**Crystals of four elements: maximum atomic spin moment, formation energy and volume per atom**

For 9 crystals of four elements, the table gives the maximum atomic spin moment, formation energy and volume per atom. The calculations used PBE+U as implemented in VASP 6.6.1. Mean atomic masses are taken from the formulas, not from the calculations.

\begin{tabular}{lrrrrr}
\hline
crystal & structure & mean atomic mass (u) & max. spin moment of an atom (μB) & formation energy (eV/atom) & volume per atom (Å³) \\
\hline
GdFe2BC & Cmcm & 58 & 6.9 & -0.23 & 11.9 \\
Mn2CrInO5 & P6\_3/mmc & 40 & 4.6 & -1.99 & 13.1 \\
MnZn7Co2O10 & P3m1 & 40 & 4.5 & -1.69 & 12.6 \\
NaFe2PbF9 & C2/c & 39 & 4.4 & -2.75 & 13.9 \\
Li3CrFe4O8 & C2/m & 27 & 4.3 & -1.94 & 9.8 \\
BaTa2Fe2O9 & I4/mmm & 54 & 4.2 & -2.78 & 14.6 \\
Na4MgFe3F12 & Im-3m & 26 & 3.8 & -2.87 & 13.6 \\
SrGa2Ni2O7 & C2/c & 38 & 2.1 & -1.84 & 14.5 \\
ZrTlNiF7 & Cmcm & 49 & 1.9 & -3.18 & 15.1 \\
\hline
\end{tabular}

Of all entries, GdFe2BC has the largest maximum atomic spin moment (6.9 μB). ZrTlNiF7 has the smallest (1.9 μB). Crystals with a larger volume per atom mostly have a smaller maximum atomic spin moment. An exception is Mn2CrInO5. Its volume per atom is larger than that of Li3CrFe4O8 (13.1 Å³ against 9.8 Å³), but its maximum atomic spin moment is larger: 4.6 μB against 4.3 μB.